**Calculated lattice parameter b, volume per atom and density for crystals of space group Immm that contain nitrogen**

We calculated the lattice parameter b, volume per atom and density of 15 crystals of space group Immm that contain nitrogen with PET-MAD-S 1.6, using UPET 0.3.1. The table collects the results.

```
crystal      b (Å)  volume per atom (Å³)  density (g/cm³)
Al2GaN3       4.11                   8.6            5.324
AlW2N3        4.15                   9.5           12.759
Ti4VCN4       4.22                   9.5            5.434
Ti3CN2        4.27                   9.8            5.196
Ti2NbN3       4.29                   9.9            6.431
Sc4AlN5       4.45                  10.7            4.291
Sc6GaN7       4.48                  11.0            4.705
Sc4InN5       4.52                  11.6            5.242
Sc5In2N7      4.55                  11.7            5.604
Zr2NbN3       4.54                  11.7            7.487
Hf3CN2        4.56                  11.9           13.345
Zr4HfN5       4.58                  12.1            8.444
Zr3CN2        4.63                  12.5            6.971
Y2Sc3N5       4.68                  12.7            4.992
Zr3Hf2Si2N3   5.02                  14.9            8.107
```

The lattice parameter b ranges from 4.11 Å for Al2GaN3 up to 5.02 Å for Zr3Hf2Si2N3. Crystals with a larger volume per atom mostly have a larger lattice parameter b too. Ti3CN2 4.27 Å, Zr3CN2 4.63 Å, Hf3CN2 4.56 Å. Going down the group, the lattice parameter b does not move in one direction throughout.